Films with (111) faces: mean nearest-neighbour distance and surface energy

For 6 films with (111) faces, the mean nearest-neighbour distance and surface energy were calculated with PET-MAD-S 1.6. The calculations were done in UPET 0.3.1. The table shows the results.

| crystal | crystal structure | film | mean nearest-neighbour distance (Å) | surface energy (J/m²) |
|---|---|---|---|---|
| Mo(111) | bcc | 6.3 Å | 2.58 | 3.3 |
| Mn(111) | fcc | 14.0 Å | 2.41 | 3.0 |
| Ag(111) | fcc | 4.8 Å | 2.91 | 0.9 |
| Au(111) | fcc | 14.1 Å | 2.93 | 0.8 |
| CdF2(111) | fluorite | 6.3 Å | 2.33 | 0.5 |
| Cs2TiCl6(111) | Fm-3m | 17.6 Å | 2.63 | 0.1 |

In this table, the mean nearest-neighbour distance and the surface energy are not clearly related. Mo(111) has a surface energy of 3.3 J/m². This is the highest surface energy in the table. Cs2TiCl6(111) has the lowest surface energy, at 0.1 J/m².